Calculations with PBE in VASP provide the shear modulus, minimum optical phonon frequency, elastic constant C13 and elastic constant C33 of the 9 crystals of space group P-4m2 that contain tin compiled below.

| crystal | shear modulus (GPa) | min. optical phonon at Γ (cm⁻¹) | C13 (GPa) | C33 (GPa) |
|---|---|---|---|---|
| NbGe2Sn | 5.6 | 19.05 | 50.7 | 75.08 |
| Ge2SnPb | 21.9 | 35.33 | 29.8 | 59.41 |
| GeSn3 | 22.5 | 45.28 | 29.4 | 62.23 |
| Ge3Sn | 33.8 | 64.29 | 34.3 | 84.88 |
| Zn3Sn2PbP6 | 36.9 | 44.42 | 45.9 | 93.11 |
| SiGe2Sn | 38.3 | 49.39 | 37.3 | 96.94 |
| Si3Sn | 47.0 | 96.94 | 46.4 | 117.73 |
| ZrTiPd2Sn2 | 51.3 | 95.27 | 90.1 | 173.85 |
| MgSnN2 | 61.5 | 194.30 | 96.4 | 165.29 |

With 194.30 cm⁻¹, MgSnN2 shows the highest minimum optical phonon frequency of the crystals listed, whereas NbGe2Sn shows the lowest minimum optical phonon frequency, 19.05 cm⁻¹. Across the table, shear modulus and minimum optical phonon frequency tend to increase together: crystals with a higher shear modulus mostly have a higher minimum optical phonon frequency. Zn3Sn2PbP6 and GeSn3 run counter to this trend. The shear modulus is 36.9 GPa for Zn3Sn2PbP6 and 22.5 GPa for GeSn3, whereas the minimum optical phonon frequency is 44.42 cm⁻¹ and 45.28 cm⁻¹, so that the minimum optical phonon frequency of Zn3Sn2PbP6 is lower despite its higher shear modulus. Separating the 5 crystals that contain germanium from the others gives mean minimum optical phonon frequency values of 42.67 cm⁻¹ and 107.73 cm⁻¹, respectively.